## Volume per atom, formation energy and elastic constant C12 for a set of crystals that contain fluorine

For 14 crystals that contain fluorine, we calculated the volume per atom, formation energy and elastic constant C12 with SevenNet-0, using SevenNet 0.13.0. The results are collected in the table below.

```
crystal    structure  volume per atom (Å³)  formation energy (eV/atom)  C12 (GPa)
Ca3PbF8        Pm-3m                14.862                      −3.507      45.19
K2LiAlF6       Fm-3m                12.697                      −3.201      40.87
Ca3PF3         Pm-3m                21.664                      −2.629      27.83
NaInF4          R-3m                13.386                      −2.571      64.61
CsInPb2F6         R3                22.868                      −2.273      24.91
Rb2TeBrF6      Fm-3m                24.297                      −2.084       6.57
BaPbI2F2        R-3m                33.583                      −1.969      29.44
ZrPbS2F2        P4mm                17.449                      −1.883      21.90
Li2F       CdI2 type                12.917                      −1.818      30.38
KIF2            R-3m                24.301                      −1.798      22.15
CuBiF4          R-3m                14.754                      −1.795     131.80
NaIF2           R-3m                22.568                      −1.701      16.84
CuAsF4          R-3m                12.518                      −1.495     105.22
PtGeF6          R-3m                17.432                      −1.424       8.22
```

The highest elastic constant C12 belongs to CuBiF4, at 131.80 GPa. The lowest belongs to Rb2TeBrF6, at 6.57 GPa. In most cases, the crystal with the larger volume per atom has the lower elastic constant C12. Against the tendency, the elastic constant C12 of BaPbI2F2 is higher than that of PtGeF6 (29.44 GPa against 8.22 GPa), even though BaPbI2F2 has the larger volume per atom (33.583 Å³ against 17.432 Å³). Ca3PbF8 and CuBiF4 have nearly the same volume per atom (14.862 Å³ and 14.754 Å³), but clearly different elastic constant C12: 45.19 GPa against 131.80 GPa.